For 11 carbon vacancies we computed the maximum shift of a host atom, outward shift of the neighbours and defect formation energy with PET-OMAD-S in UPET 0.3.1, and the results are collected in the table.

\begin{tabular}{lrrrrr}
\hline
crystal & crystal structure & defect & max. shift of a host atom (Å) & mean outward shift of neighbours (Å) & defect formation energy (eV) \\
\hline
Si7C3 & R3m & C vacancy (site 3 of 3), cell of 29 atoms & 1.375 & -0.247 & -0.87 \\
MoSi3C4 & P3m1 & C vacancy (site 1 of 4), cell of 31 atoms & 0.169 & -0.142 & 0.58 \\
Ti2Ta2NbC5 & C2/m & C vacancy (next to 1 Nb, 2 Ta and 3 Ti), cell of 29 atoms & 0.111 & 0.098 & 0.64 \\
Mg3TeC & Pm-3m & C vacancy, cell of 34 atoms & 0.091 & 0.078 & 0.65 \\
WMoC & I-4m2 & C vacancy (next to 4 Mo and 2 W), cell of 29 atoms & 0.083 & -0.034 & 0.68 \\
Si7C & P-4m2 & C vacancy, cell of 31 atoms & 0.347 & 0.000 & 0.70 \\
Ti3NbCN3 & R3m & C vacancy, cell of 31 atoms & 0.078 & 0.065 & 0.79 \\
TiSiC2 & P6\_3mc & C vacancy (next to 3 Si and 1 Ti), cell of 31 atoms & 0.173 & 0.043 & 1.04 \\
Ti2CN & R-3m & C vacancy, cell of 27 atoms & 0.096 & 0.095 & 1.21 \\
TaC & P6\_3mc & C vacancy (site 1 of 2), cell of 31 atoms & 0.193 & -0.153 & 1.37 \\
NbSiC2 & R3m & C vacancy (3-fold site), cell of 27 atoms & 0.329 & 0.015 & 1.38 \\
\hline
\end{tabular}

We looked for a trend between the outward shift of the neighbours and the defect formation energy here and found none worth stating. Among these crystals, the C vacancy in Si7C3 has the lowest defect formation energy, -0.87 eV, while the C vacancy in NbSiC2 has the highest defect formation energy, 1.38 eV.

These are neutral defects. Their energies are taken relative to the pure elements, with which atoms are exchanged.